Table of calculated work function and density of states near the Fermi level: films with (10-10) faces

The values in this table come from WC calculations in SIESTA and cover the work function and density of states near the Fermi level of 7 films with (10-10) faces. The crystal structures come from a prior relaxation with PBEsol.

\begin{tabular}{lrrrr}
\hline
crystal & crystal structure & film & work function (eV) & DOS within 0.2 eV of the Fermi level (states/eV per atom) \\
\hline
ZrN(10-10) & NiAs type & 11.0 Å & 2.69 & 0.38 \\
TaMo3N4(10-10) & P-3m1 & 4.9 Å & 4.25 & 0.46 \\
CrSb(10-10) & NiAs type & 6.8 Å & 4.77 & 0.48 \\
YGaPt2(10-10) & – & 11 Å, Pt at the surface & 3.46 & 0.48 \\
Zr2HfN3(10-10) & P-3m1 & 8.3 Å & 3.35 & 0.48 \\
Y3Ga3Pd2Pt4(10-10) & – & 11 Å, Pd at the surface & 3.23 & 0.54 \\
TiNbAl2Ru4(10-10) & R-3m & 6.2 Å & 4.00 & 0.66 \\
\hline
\end{tabular}

The highest density of states near the Fermi level belongs to TiNbAl2Ru4(10-10) (0.66 states/eV per atom), the lowest to ZrN(10-10) (0.38 states/eV per atom). Across these crystals, knowing the density of states near the Fermi level tells little about the work function. The 3 crystals that contain nitrogen have a mean density of states near the Fermi level of 0.44 states/eV per atom, the others a mean of 0.54 states/eV per atom.